Using UPET and PET-OMat-S, we determined the formation energy and volume per atom of 10 crystals of space group R3m. The table summarizes these results.

| crystal | formation energy (eV/atom) | volume per atom (Å³) |
|---|---|---|
| MnHgTe2 | −0.13 | 34.2 |
| In2SbP | −0.12 | 31.4 |
| SiSn | 0.22 | 27.8 |
| Al2GaIn2As5 | −0.33 | 25.9 |
| KTiSe2 | −1.18 | 24.5 |
| Si3Ge7 | 0.02 | 22.7 |
| ScTaPd2Si2 | −0.56 | 18.0 |
| AlCuNCl | −0.11 | 16.6 |
| Ta3AlRu8 | −0.01 | 15.5 |
| Fe2CoNi2Pt3 | −0.02 | 13.2 |

The volume per atom and the formation energy did not follow each other in any evident way. The volume per atom ranged from 13.2 Å³ for Fe2CoNi2Pt3 to 34.2 Å³ for MnHgTe2.